## Exercise: comparing volume per atom and density across crystals of two elements

For this exercise, 11 crystals of two elements were calculated with PBE+D2 in ABINIT, and the table gives their volume per atom and density. Keep in mind that the mean atomic mass needs no calculation of this kind, since the formula alone fixes it.

| crystal | structure | volume per atom (Å³) | mean atomic mass (u) | density (g/cm³) |
|---|---|---|---|---|
| BN | P6_3/mmc | 8.45 | 12.4 | 2.44 |
| MgB2 | P6/mmm | 9.38 | 15.3 | 2.71 |
| TiB2 | P6/mmm | 8.38 | 23.2 | 4.59 |
| CrB2 | P6/mmm | 7.48 | 24.5 | 5.45 |
| YB2 | P6/mmm | 11.92 | 36.8 | 5.13 |
| ZrB2 | P6/mmm | 10.07 | 37.6 | 6.20 |
| TiSi | Cmmm | 14.39 | 38.0 | 4.38 |
| SnO2 | P4_2/mnm | 12.27 | 50.2 | 6.80 |
| MoS2 | P-3m1 | 18.07 | 53.4 | 4.90 |
| TiAs | zinc blende | 23.01 | 61.4 | 4.43 |
| CdSe | wurtzite | 28.36 | 95.7 | 5.60 |

If we order the crystals by mean atomic mass, the volume per atom mostly increases along the list as well. Check CrB2 and BN for yourself. CrB2 has the higher mean atomic mass (24.5 u, against 12.4 u for BN), yet its volume per atom (7.48 Å³) is smaller than that of BN (8.45 Å³). The largest volume per atom in the table is that of CdSe, at 28.36 Å³. At the other end stands CrB2, with 7.48 Å³.